### Computed elastic constant C33, density and bulk modulus of selected crystals that contain silver

The table lists the elastic constant C33, density and bulk modulus of 9 crystals that contain silver, calculated with EAM in LAMMPS.

| crystal | structure | C33 (GPa) | density (g/cm³) | bulk modulus (GPa) |
|---|---|---|---|---|
| Co3AgW2 | R-3m | 339.3 | 12.9 | 223 |
| Co5CuAg6 | P3m1 | 220.9 | 9.7 | 138 |
| Ta4Ag | I4/mmm | 216.5 | 15.2 | 176 |
| Ti2Cu3Ag | P3m1 | 190.5 | 7.2 | 106 |
| CuAg | WC type | 175.6 | 9.5 | 113 |
| NiAg9 | P-6m2 | 175.3 | 10.2 | 108 |
| Ag5Au4 | I4/mmm | 150.0 | 14.5 | 122 |
| Ag2Au3Pt | P4mm | 148.7 | 16.8 | 140 |
| NiCu2Ag | P4/mmm | 121.9 | 9.1 | 112 |

In most cases, the density is higher where the bulk modulus is higher. Comparing Co3AgW2 with Ag2Au3Pt gives a counterexample. The bulk modulus of Co3AgW2 (223 GPa) exceeds that of Ag2Au3Pt (140 GPa), while the density of Co3AgW2 (12.9 g/cm³) is lower than that of Ag2Au3Pt (16.8 g/cm³).